Films with (100) faces that contain germanium, with computed density of states near the Fermi level and work function

Calculations with PBE in SIESTA were carried out for 14 films with (100) faces that contain germanium, and the resulting density of states near the Fermi level and work function are tabulated below. All structures used here had been relaxed beforehand, with PBEsol.

\begin{tabular}{lrrrr}
\hline
crystal & crystal structure & film & DOS within 0.2 eV of the Fermi level (states/eV per atom) & work function (eV) \\
\hline
LaPd2Ge2(100) & I4/mmm & 6.5 Å & 0.9 & 3.634 \\
Pd2SiGe(100) & Pmn2\_1 & 6.9 Å & 0.3 & 4.332 \\
Ti2Si3Ge(100) & C2 & 4.2 Å & 0.6 & 4.091 \\
CoGe(100) & C2/m & 11.4 Å & 0.7 & 4.194 \\
Pt4SiGe(100) & C2/m & 10.0 Å & 0.3 & 4.779 \\
MoSiGe(100) & Pnma & 6.2 Å & 0.6 & 4.736 \\
NiPdGe2(100) & Pmn2\_1 & 5.3 Å & 0.4 & 4.217 \\
TiSiGe(100) & Fdd2 & 7.3 Å & 0.8 & 3.797 \\
NiPtSiGe(100) & Pmn2\_1 & 5.3 Å & 0.4 & 4.428 \\
NiGe(100) & Pnma & 5.3 Å & 0.6 & 4.364 \\
CoPdSiGe(100) & P2\_1 & 14.1 Å & 0.5 & 4.517 \\
TiTaSi2Ge2(100) & C2 & 6.4 Å & 0.5 & 4.084 \\
CaMn2Ge2(100) & I4/mmm & 3.9 Å & 0.7 & 3.638 \\
TiVSi3Ge(100) & C2 & 6.2 Å & 0.7 & 4.111 \\
\hline
\end{tabular}

On the whole, a higher density of states near the Fermi level is accompanied by a smaller work function, though some exceptions occur. If MoSiGe(100) is compared with NiPdGe2(100), the tendency is seen to be reversed. The density of states near the Fermi level of MoSiGe(100) (0.6 states/eV per atom) is higher than that of NiPdGe2(100) (0.4 states/eV per atom), whereas its work function (4.736 eV) is larger than that of NiPdGe2(100) (4.217 eV). A mean work function of 4.319 eV is obtained for the 9 crystals that contain silicon, and one of 4.009 eV for the rest. The work function ranges from 3.634 eV for LaPd2Ge2(100) to 4.779 eV for Pt4SiGe(100).